The following values of density of states near the Fermi level and net spin moment per atom were obtained from PBE calculations in FLEUR for 10 films with (001) faces that contain cobalt.

```
crystal          crystal structure                     film  DOS within 0.2 eV of the Fermi level (states/eV per atom)  net moment per atom (μB)
AlCo2Ru2(001)                    –   7 Å, Co at the surface                                                      1.529                      1.17
CoRh2(001)                       –  12 Å, Co at the surface                                                      1.432                      0.81
FeCo2Ni2Ru(001)                  –  12 Å, Ru at the surface                                                      1.257                      1.40
FeCo2Ni2Mo(001)                  –  12 Å, Mo at the surface                                                      1.172                      0.97
Co(001)                        fcc                   15.8 Å                                                      1.167                      1.69
FeCo2Ni2Pd(001)                  –  12 Å, Pd at the surface                                                      1.043                      1.31
FeCoNi(001)                      –  12 Å, Fe at the surface                                                      0.917                      1.70
CoNiH2(001)                      –   7 Å, Co at the surface                                                      0.883                      0.40
Co2Ni3H5(001)                    –   9 Å, Co at the surface                                                      0.793                      0.33
FeCo(001)                     Imma                   16.1 Å                                                      0.748                      2.23
```

Within this table, the density of states near the Fermi level and the net spin moment per atom appear to be unrelated.